## Calculated band gaps of crystals that contain nitrogen

We calculated the band gaps for 11 crystals that contain nitrogen with PBE in CP2K 2026.2, and the results are listed below. The mean atomic mass only depends on which atoms are in the formula, so it is not part of the calculated results.

```
crystal            mean atomic mass (u)  band gap (eV)
Si3N4 (I-43d)                     20.04           4.05
Al5GaN6 (P31m)                    24.06           3.62
ScAlIn2N4 (Cm)                    44.70           1.16
Al2InBN4 (P3m1)                   29.45           1.07
Zr2N2O (P2_1/m)                   45.29           1.02
ScAlIn2N4 (Pmmm)                  44.70           0.78
Ti4AlN5 (C2/m)                    28.85           0.00
Ta7WCN5 (Amm2)                   109.47           0.00
Ba2Ir2N3F3 (Fmm2)                 75.81           0.00
ZrW2N3 (I4/mmm)                   83.49           0.00
Zr2MoN3 (P-3m1)                   53.40           0.00
```

There is a tendency here: a larger band gap usually goes along with a lower mean atomic mass. Here is one case that does not fit: the band gap is 1.02 eV for Zr2N2O and 0.00 eV for Ti4AlN5, while the mean atomic mass is 45.29 u for Zr2N2O and 28.85 u for Ti4AlN5, so Zr2N2O has the higher mean atomic mass of the two.